Computed density, elastic constant C33 and elastic constant C11 for a set of crystals of space group P-3m1

Here we look at 11 crystals of space group P-3m1. For each of them the table gives the density, elastic constant C33 and elastic constant C11, calculated with PBE in VASP.

```
crystal    density (g/cm³)  C33 (GPa)  C11 (GPa)
Na3ICl2               2.77         33         36
CsKI2                 3.32         18         13
LuYO3                 7.84        181        251
KAgBr2                4.18         42         33
HfTa2C3              13.73        538        567
Cs2TiF6               3.99         23         38
AlInCu2O4             5.65        407        184
SrMg2N2               3.72        179        186
Rb2SnF6               4.08         31         41
CaCd2As2              5.55         79         98
ZnPb2Se3              7.57         83         59
```

If we compare the elastic constant C11 with the elastic constant C33, we see a general tendency for a higher elastic constant C11 to come with a higher elastic constant C33. An exception is Cs2TiF6. Its elastic constant C11 (38 GPa) is higher than that of KAgBr2 (33 GPa), while its elastic constant C33 (23 GPa) is lower than that of KAgBr2 (42 GPa).

The elastic constant C11 is almost the same for AlInCu2O4 and SrMg2N2, at 184 GPa and 186 GPa. Their elastic constants C33, 407 GPa and 179 GPa, differ clearly. The elastic constant C33 of HfTa2C3, 538 GPa, is the highest in the table, while that of CsKI2, 18 GPa, is the lowest.